**Crystals that contain hafnium: effective electron mass, density and effective hole mass**

For 11 crystals that contain hafnium, the effective electron mass, density and effective hole mass were calculated with r2SCAN+D3(BJ) in VASP 6.6.1. The results are listed in the table below.

| crystal | electron mass (mₑ) | density (g/cm³) | hole mass (mₑ) |
|---|---|---|---|
| Hf4TiSe10 (C2/m) | 0.63 | 7.0 | 0.25 |
| HfSnSe3S (P3m1) | 0.41 | 6.3 | 0.30 |
| ZrHfSnSe6 (P3m1) | 0.45 | 6.2 | 0.30 |
| HfSnSe2S2 (P3m1) | 0.43 | 6.0 | 0.35 |
| HfS3 (P2_1/m) | 0.65 | 5.6 | 0.68 |
| ZrHf2SeS5 (P3m1) | 0.71 | 5.6 | 0.33 |
| Hf4TiSnS12 (P-1) | 0.70 | 5.3 | 0.76 |
| Hf2TiS6 (C2/m) | 0.74 | 5.2 | 0.69 |
| HfSn2S6 (P-3m1) | 0.54 | 4.9 | 1.06 |
| ZrHfSnS6 (P3m1) | 0.60 | 4.7 | 0.87 |
| ZrHfTiS6 (R3) | 0.70 | 4.4 | 0.69 |

No crystal in the table exceeds the density of Hf4TiSe10, which is 7.0 g/cm³, and none falls below that of ZrHfTiS6, which is 4.4 g/cm³. There is a general tendency for the effective hole mass to be smaller where the density is higher.

HfSn2S6 and ZrHfTiS6 run against this tendency. Although the density of HfSn2S6 is higher, 4.9 g/cm³ as against 4.4 g/cm³, its effective hole mass (1.06 mₑ) is larger than that of ZrHfTiS6 (0.69 mₑ). The 5 crystals that contain selenium have a mean density of 6.2 g/cm³. For the others the mean is 5.0 g/cm³.